For this report I calculated the minimum direct gaps of 8 crystals of three elements, using HSE06 in VASP 6.6.1, and the results are gathered in the table below. Prior to the calculations reported here, each structure was relaxed with LDA. The mean atomic mass is fixed by the formula, so it is not one of the calculated results.

<table>
<tr><th>crystal</th><th>structure</th><th>minimum direct gap (eV)</th><th>mean atomic mass (u)</th></tr>
<tr><td>ScAlN2</td><td>P4/mmm</td><td>1.76</td><td>24.99</td></tr>
<tr><td>LiZnN</td><td>half-Heusler</td><td>2.17</td><td>28.78</td></tr>
<tr><td>Li5Br2Cl3</td><td>R-3m</td><td>6.74</td><td>30.09</td></tr>
<tr><td>ScGaN2</td><td>P3m1</td><td>3.74</td><td>35.67</td></tr>
<tr><td>AlGa5N6</td><td>P3m1</td><td>3.72</td><td>38.30</td></tr>
<tr><td>YGa5N6</td><td>P3m1</td><td>2.97</td><td>43.46</td></tr>
<tr><td>BaSnO3</td><td>cubic perovskite</td><td>3.27</td><td>60.81</td></tr>
<tr><td>Zn3Te2Se</td><td>P3m1</td><td>1.78</td><td>88.39</td></tr>
</table>

Of the crystals in the table, Li5Br2Cl3 has the largest minimum direct gap (6.74 eV) and ScAlN2 has the smallest minimum direct gap (1.76 eV). The mean atomic mass and the minimum direct gap do not appear to be related in any obvious way here.